Computed change in volume per atom, density of states near the Fermi level and distance to the site's neighbours of point defects in crystals that contain carbon

For 15 point defects in crystals that contain carbon we compute the change in volume per atom, density of states near the Fermi level and distance to the site's neighbours with r2SCAN in VASP 6.6.1. The table gives the values.

\begin{tabular}{lrrrrr}
\hline
crystal & crystal structure & defect & change in volume (\%) & DOS within 0.4 eV of the Fermi level (states/eV per atom) & mean distance to neighbours (Å) \\
\hline
TaNbC & P3m1 & 16.7\% V & -1.8 & 0.3 & 2.0960 \\
TaNb2SiC4 & P3m1 & B-doped, cell of 32 atoms & 0.7 & 0.4 & 2.1284 \\
Si2Ge3Sn2C & Pmm2 & 25\% Ga & -3.5 & 0.1 & 2.1509 \\
Ta2NbC3 & P-6m2 & B-doped, cell of 36 atoms & 0.5 & 0.4 & 2.2022 \\
TiMoC2 & R-3m & N-doped, cell of 28 atoms & -0.1 & 0.3 & 2.2206 \\
Si3GeC2 & Imm2 & 25\% P & 10.8 & 0.1 & 2.2715 \\
NbWC & P4/nmm & Zr-doped, cell of 24 atoms & 1.1 & 0.4 & 2.3014 \\
Si3C & P-4m2 & 8.33\% Al & 0.4 & 0.2 & 2.3371 \\
Si2Ge3C & P3m1 & Ga-doped, cell of 24 atoms & 0.0 & 0.1 & 2.3489 \\
TiTaCN & R3m & 14.3\% P & 3.8 & 0.3 & 2.3719 \\
Hf2Ta3NbC6 & P2/m & Pb-doped, cell of 24 atoms & 3.5 & 0.3 & 2.3976 \\
Ta3Nb3B4C2 & P-3m1 & Cl-doped, cell of 36 atoms & 3.4 & 0.3 & 2.5813 \\
Si3Ge5C2 & Cm & 20\% Sb & 5.2 & 0.2 & 2.6258 \\
TiNbAlC & P-6m2 & Si-doped, cell of 32 atoms & -0.8 & 0.4 & 2.9414 \\
Zr2InC & P6\_3/mmc & Sn-doped, cell of 32 atoms & -0.3 & 0.3 & 3.2638 \\
\hline
\end{tabular}

Comparing the distance to the site's neighbours with the change in volume per atom, we see no consistent pattern. Close values of the distance to the site's neighbours (2.2715 Å for Si3GeC2 with 25% P, 2.3014 Å for Zr-doped NbWC) do not bring close values of the change in volume per atom, which are 10.8 % and 1.1 %. Among the crystals, Sn-doped Zr2InC reaches the largest distance to the site's neighbours with 3.2638 Å, while TaNbC with 16.7% V shows the smallest distance to the site's neighbours with 2.0960 Å.